Below are 10 films that contain tantalum with their work function and density of states near the Fermi level. I computed every value in the unnamed code at the HSE06 level. Before these calculations, the crystal structures were relaxed with r2SCAN.

```
crystal        crystal structure    film  work function (eV)  DOS within 0.2 eV of the Fermi level (states/eV per atom)
Ta5CoMo4(110)             P4/mmm   6.8 Å                4.81                                                      0.658
Mg2TaPt3(110)             P4/mmm   8.1 Å                4.45                                                      0.461
TaNb4Mo5(110)             P4/mmm   4.5 Å                4.44                                                      0.910
TaSn2(101)                I4/mcm  10.8 Å                4.34                                                      0.417
Ti2TaBi(110)              P4/mmm   9.8 Å                4.25                                                      0.585
Ta6V7(10-11)                R-3m   4.3 Å                4.12                                                      0.935
Ta3WMo2(101)              P4/mmm  12.1 Å                3.80                                                      0.695
TaMoN(110)                P4/nmm   6.5 Å                3.79                                                      0.344
Ta8Pt(100)                I4/mmm   9.6 Å                3.79                                                      0.795
Y4TaN5(110)                   I4  15.8 Å                2.62                                                      0.315
```

The work function and the density of states near the Fermi level do not follow each other in any clear way here. The work function is largest for Ta5CoMo4(110), at 4.81 eV, and smallest for Y4TaN5(110), at 2.62 eV.